Using VASP at the r2SCAN+D3(BJ) level, I obtained the minimum direct gaps for 11 crystals of two elements, as tabulated below. For the crystal structures, I relied on a prior relaxation performed with r2SCAN. The column of mean atomic masses reflects only the composition given by each formula, not the calculations.

```
crystal  structure  mean atomic mass (u)  minimum direct gap (eV)
GeO2      P4_12_12                  34.9                     4.15
SnO2        rutile                  50.2                     1.65
CaF2          Pnma                  26.0                     8.58
SnO2      P6_3/mmc                  50.2                     2.34
Sn3N4        I-43d                  58.9                     0.55
AlN       wurtzite                  20.5                     4.92
SiO2        P3_221                  20.0                     6.88
Na3Sb        Fm-3m                  47.7                     1.20
In2S3         C2/m                  65.2                     0.96
ZnTe        P6_3mc                  96.5                     1.80
CaF2        rutile                  26.0                     7.50
```

- A higher mean atomic mass mostly goes along with a smaller minimum direct gap in this set.
- An exception: CaF2 (Pnma) has a higher mean atomic mass than SiO2 (26.0 u against 20.0 u), yet its minimum direct gap of 8.58 eV is larger than the 6.88 eV of SiO2.
- I find another exception in ZnTe and Sn3N4. With 96.5 u against 58.9 u, ZnTe has the higher mean atomic mass, but its minimum direct gap is larger than that of Sn3N4, at 1.80 eV compared with 0.55 eV.
- The 3 crystals that contain tin have a mean minimum direct gap of 1.51 eV, against 4.50 eV for the rest.